Films with (001) faces that contain oxygen, calculated band gap and surface energy

The table below lists the band gap and surface energy of 14 films with (001) faces that contain oxygen, calculated with PBEsol in Quantum ESPRESSO 7.5.

\begin{tabular}{lrrrr}
\hline
crystal & crystal structure & film & band gap (eV) & surface energy (J/m²) \\
\hline
AgReO4(001) & I4\_1/a & 8.5 Å & 1.94 & 0.2 \\
Na4IrO4(001) & I4/m & 4.7 Å & 0.00 & 0.5 \\
CoO(001) & rock salt & 4.2 Å & 0.00 & 0.5 \\
CdO(001) & rock salt & 11.8 Å & 0.00 & 0.7 \\
Sr2TiO4(001) & I4/mmm & 18.8 Å & 2.02 & 0.7 \\
TiO2(001) & Pnma & 18.1 Å & 2.68 & 0.8 \\
Hf3SnO8(001) & Immm & 6.8 Å & 3.23 & 1.0 \\
Bi2O3(001) & Pccn & 8.4 Å & 1.71 & 1.0 \\
MgWO4(001) & P2/c & 9.9 Å & 3.20 & 1.2 \\
ZrO2(001) & P2\_1/c & 5.2 Å & 3.96 & 1.3 \\
VO2(001) & rutile & 7.0 Å & 0.00 & 1.4 \\
AuO2(001) & I4\_1/amd & 7.1 Å & 0.00 & 1.5 \\
TiGeO4(001) & P-42\_1m & 17.6 Å & 1.50 & 2.0 \\
Mg3Zn2O5(001) & Immm & 7.5 Å & 0.95 & 2.2 \\
\hline
\end{tabular}

The highest surface energy in the table was found for Mg3Zn2O5(001), at 2.2 J/m². The lowest surface energy was that of AgReO4(001), at 0.2 J/m². We found no clear connection between the band gap and the surface energy of these crystals.